Here are 14 crystals of two elements. The columns show volume per atom and density. These are calculated values. The method is rev-vdW-DF2, and the program is VASP. The atomic mass values are not results of the calculations. They follow from the composition in the formula.

```
crystal   structure  volume per atom (Å³)  density (g/cm³)  mean atomic mass (u)
SiO2      CdI2 type                   9.5            3.486                    20
BaS       rock salt                  32.4            4.343                    85
SeBr           Aea2                  28.6            4.619                    79
SiGe7          Amm2                  23.4            4.755                    67
GaTe       P6_3/mmc                  30.8            5.319                    99
InTe           R-3m                  36.3            5.545                   121
Ge7Pb          Amm2                  26.2            5.663                    89
SnSe2         Fd-3m                  27.0            5.676                    92
FeS           P-62c                  12.7            5.758                    44
GeTe      rock salt                  27.0            6.160                   100
BiS2           C2/m                  23.9            6.322                    91
SnO       rock salt                  16.5            6.786                    67
BiI            C2/m                  40.2            6.937                   168
FeNi3    Cu3Au type                  10.9            8.872                    58
```

The volume per atom and the mean atomic mass tend to rise together. A larger volume per atom usually comes with a higher mean atomic mass. Some crystals may not follow. Not every pair fits. BaS has the larger volume per atom, 32.4 Å³ compared with 27.0 Å³ for GeTe. Its mean atomic mass, 85 u, is lower than the 100 u of GeTe. Split the table into two groups. The 3 crystals that contain tellurium have a mean volume per atom of 31.4 Å³. The rest average 22.8 Å³. BiI has the largest volume per atom in the table, at 40.2 Å³. SiO2 has the smallest, at 9.5 Å³.